The table lists the density and volume per atom of 9 crystals of space group Imm2, calculated with Stillinger-Weber in LAMMPS 22 Jul 2025. The mean atomic mass in the table was not a calculated result but followed from the formula.

| crystal | density (g/cm³) | volume per atom (Å³) | mean atomic mass (u) |
|---|---|---|---|
| Zn2CdSeS2 | 4.8 | 22.337 | 64 |
| ZnCd4S5 | 4.7 | 23.743 | 68 |
| Zn5Te2Se2S | 5.2 | 24.549 | 77 |
| Zn3Cd4Te7 | 5.8 | 31.471 | 110 |
| ZnHg4Se3S2 | 7.5 | 25.754 | 117 |
| Hg5SeS4 | 7.8 | 25.682 | 121 |
| Hg3Se2S | 8.1 | 27.088 | 132 |
| Cd2Hg3Te3Se2 | 7.2 | 31.351 | 137 |
| Hg5TeSe4 | 8.2 | 29.188 | 145 |

A higher mean atomic mass tended to go with a larger volume per atom. Against this, Hg3Se2S had a higher mean atomic mass than Zn3Cd4Te7 (132 u and 110 u), while its volume per atom was smaller (27.088 Å³ and 31.471 Å³). Zn3Cd4Te7 had the largest volume per atom, at 31.471 Å³, and Zn2CdSeS2 the smallest, at 22.337 Å³.